# Computed distance to the site's neighbours and gap between filled and empty levels for a set of point defects in crystals that contain oxygen

All entries in the table below, the distance to the site's neighbours and gap between filled and empty levels of 12 point defects in crystals that contain oxygen, are results of calculations with r2SCAN performed in VASP.

| crystal | crystal structure | defect | mean distance to neighbours (Å) | gap between filled and empty levels (eV) |
|---|---|---|---|---|
| NaLaTi2O6 | I-42m | 25% Nb | 1.985 | 0.00 |
| MgZn5O6 | C222 | Cl-doped, cell of 24 atoms | 2.377 | 0.00 |
| GaInO3 | P6_3/mmc | 16.7% Ge | 1.883 | 0.00 |
| SbAsO4 | – | F-doped, sheet, cell of 24 atoms | 1.912 | 1.34 |
| BaHf2PbO6 | Pmm2 | 4.17% N | 2.165 | 0.97 |
| FeSbO4 | Cmmm | Cl-doped, cell of 24 atoms | 2.384 | 0.00 |
| AgReO4 | I4_1/a | Tc-doped, cell of 24 atoms | 1.723 | 2.04 |
| ZrGeO4 | I4_1/a | 25% Si | 1.665 | 4.55 |
| ScNbO4 | P2/c | La-doped, cell of 24 atoms | 2.387 | 3.94 |
| SrSnB2O6 | R-3 | Bi-doped, cell of 40 atoms | 2.224 | 0.39 |
| LaTaN2O | Fmmm | 6.25% C | 2.114 | 0.07 |
| Zn2PHO5 | P-1 | 12.5% Sb | 2.390 | 1.34 |

- The distance to the site's neighbours spans a range from 1.665 Å for ZrGeO4 with 25% Si to 2.390 Å for Zn2PHO5 with 12.5% Sb.
- Knowing the distance to the site's neighbours of a crystal here tells us little about its gap between filled and empty levels, since the two do not appear to be related in any clear way.
- Although Cl-doped FeSbO4 and La-doped ScNbO4 share nearly the same distance to the site's neighbours (2.384 Å versus 2.387 Å), they differ clearly in gap between filled and empty levels, at 0.00 eV and 3.94 eV.